The table lists maximum shift of a host atom and defect formation energy for 16 nitrogen interstitials. All values were calculated with SevenNet-0 in SevenNet 0.13.0.

```
crystal,crystal structure,defect,max. shift of a host atom (Å),defect formation energy (eV)
Al2GaInN4,P-42m,"N interstitial, cell of 33 atoms",0.60,2.640
ZnGeN2,R3m,"N interstitial, cell of 29 atoms",0.66,2.433
FePt3,P4/mmm,"N interstitial, cell of 33 atoms",0.17,2.140
ZrTi3N4,Cmmm,"N interstitial, cell of 33 atoms",0.62,1.970
TaNbC2,P4/mmm,"N interstitial, cell of 33 atoms",0.52,1.815
Zr3HfTi2N6,Cm,"N interstitial, cell of 37 atoms",0.65,1.687
InAlN2,P3m1,"N interstitial, +1.5% biaxial strain in the (0001) plane, cell of 37 atoms",0.60,1.425
TaMoN2,P-3m1,"N interstitial, cell of 37 atoms",0.55,1.224
CoNiSi4,Pmmn,"N interstitial, cell of 25 atoms",0.39,1.025
Al2Pd,antifluorite,"N interstitial, cell of 49 atoms",0.39,1.001
MnNi3,Cu3Au type,"N interstitial, cell of 33 atoms",0.10,0.661
BaGa6Ag,P4/mmm,"N interstitial, cell of 33 atoms",0.43,0.344
Al2Rh,P4/mmm,"N interstitial, cell of 25 atoms",0.15,-0.296
AlFe2Co,P4/mmm,"N interstitial, cell of 33 atoms",0.15,-0.543
Al,hcp,"N interstitial, −2.4% biaxial strain in the (0001) plane, cell of 37 atoms",0.17,-0.764
Nb3Sn,Pm-3n,"N interstitial, cell of 33 atoms",0.16,-0.882
```

Of the crystals in the table, the N interstitial in ZnGeN2 has the largest maximum shift of a host atom, at 0.66 Å. The smallest maximum shift of a host atom belongs to the N interstitial in MnNi3, at 0.10 Å. A higher defect formation energy mostly goes with a larger maximum shift of a host atom. This is a tendency, not a strict rule. Compare the N interstitial in FePt3 with the N interstitial in TaMoN2. The defect formation energy of the N interstitial in FePt3 is higher: 2.140 eV against 1.224 eV. The maximum shift of a host atom of the N interstitial in FePt3 is smaller: 0.17 Å against 0.55 Å.

Defect energies are given for neutral defects. The reference for exchanged atoms is the pure elements.